## Maximum zone-centre phonon frequency without LO shift, Poisson's ratio, elastic constant C44 and mean nearest-neighbour distance of crystals that contain phosphorus

Calculations with LDA in CP2K give the maximum zone-centre phonon frequency without LO shift, Poisson's ratio, elastic constant C44 and mean nearest-neighbour distance of the 13 crystals that contain phosphorus listed in the table below.

| crystal | max. phonon at Γ, no LO shift (cm⁻¹) | Poisson's ratio | C44 (GPa) | mean nearest-neighbour distance (Å) |
|---|---|---|---|---|
| GaIn2Sb2P (I-4m2) | 295.1 | 0.2792 | 37.3 | 2.60 |
| GaIn2SbP2 (P3m1) | 351.8 | 0.2783 | 29.3 | 2.48 |
| Al3AsP2 (P3m1) | 441.7 | 0.2632 | 41.4 | 2.36 |
| Al4AsP3 (I-42m) | 437.6 | 0.2635 | 61.9 | 2.36 |
| ZrTiCo2P2 (P-4m2) | 401.6 | 0.2803 | 99.7 | 2.36 |
| AlP (zinc blende) | 444.4 | 0.2653 | 64.0 | 2.35 |
| Cr3GaP (Pm-3m) | 655.7 | 0.3138 | 16.1 | 2.27 |
| Al3P2N (I-4m2) | 543.8 | 0.2734 | 71.8 | 2.15 |
| GaBSbP (P3m1) | 678.6 | 0.2063 | 51.5 | 2.13 |
| Al2PN (P-4m2) | 621.1 | 0.2763 | 79.6 | 2.08 |
| GaBP2 (R3m) | 736.8 | 0.2095 | 76.3 | 2.06 |
| B3SbAsP (P3m1) | 771.7 | 0.1541 | 110.7 | 2.02 |
| Al3BP2N2 (P-4m2) | 734.4 | 0.2324 | 130.8 | 1.94 |

As a broad tendency, the crystals with the larger mean nearest-neighbour distance are those with the lower maximum zone-centre phonon frequency without LO shift, but the tendency admits exceptions. Exceptions exist, and Cr3GaP and Al3P2N provide one. Although Cr3GaP has the larger mean nearest-neighbour distance of the two, 2.27 Å against 2.15 Å, its maximum zone-centre phonon frequency without LO shift of 655.7 cm⁻¹ is higher than that of Al3P2N, 543.8 cm⁻¹. Of all the crystals in the table, GaIn2Sb2P has the largest mean nearest-neighbour distance, 2.60 Å, and Al3BP2N2 the smallest, 1.94 Å.